I ran PET-OMat-S calculations in UPET 0.3.1 on 10 point defects in crystals that contain chromium to get their outward shift of the neighbours and maximum shift of a host atom. The table gives the results.

| crystal | crystal structure | defect | mean outward shift of neighbours (Å) | max. shift of a host atom (Å) |
|---|---|---|---|---|
| CrAg2O2 | P-3m1 | Ag-on-Cr antisite, cell of 35 atoms | 0.155 | 0.158 |
| TaCr3Ag2S8 | R-3m | Cr vacancy, cell of 27 atoms | 0.126 | 0.287 |
| CrAgS2 | R3m | S-on-Ag antisite, −2% biaxial strain in the (0001) plane, cell of 28 atoms | 0.090 | 0.762 |
| SrCrO3 | cubic perovskite | Sr vacancy, cell of 39 atoms | 0.059 | 0.119 |
| TiCrN2 | P4/mmm | Cr vacancy, cell of 31 atoms | 0.055 | 0.126 |
| ScCrO3 | R3c | Sc-on-Cr antisite, cell of 40 atoms | 0.053 | 0.066 |
| CrCuS2 | R3m | Cu-on-Cr antisite, cell of 28 atoms | 0.032 | 0.197 |
| Cr2FeO4 | spinel | Fe-on-Cr antisite, cell of 28 atoms | 0.007 | 0.011 |
| CrSi2 | P6_222 | Cr-on-Si antisite, cell of 27 atoms | 0.003 | 0.066 |
| Nb2CrB2 | P4/mbm | Nb vacancy, cell of 29 atoms | −0.029 | 0.033 |

Of all entries, the S-on-Ag antisite in CrAgS2 comes out with the largest maximum shift of a host atom (0.762 Å), while the Fe-on-Cr antisite in Cr2FeO4 has the smallest (0.011 Å). On the whole, the maximum shift of a host atom is larger where the outward shift of the neighbours is larger. Compare the Sr vacancy in SrCrO3 with the Cu-on-Cr antisite in CrCuS2: the first has the larger outward shift of the neighbours (0.059 Å against 0.032 Å) and still the smaller maximum shift of a host atom (0.119 Å against 0.197 Å).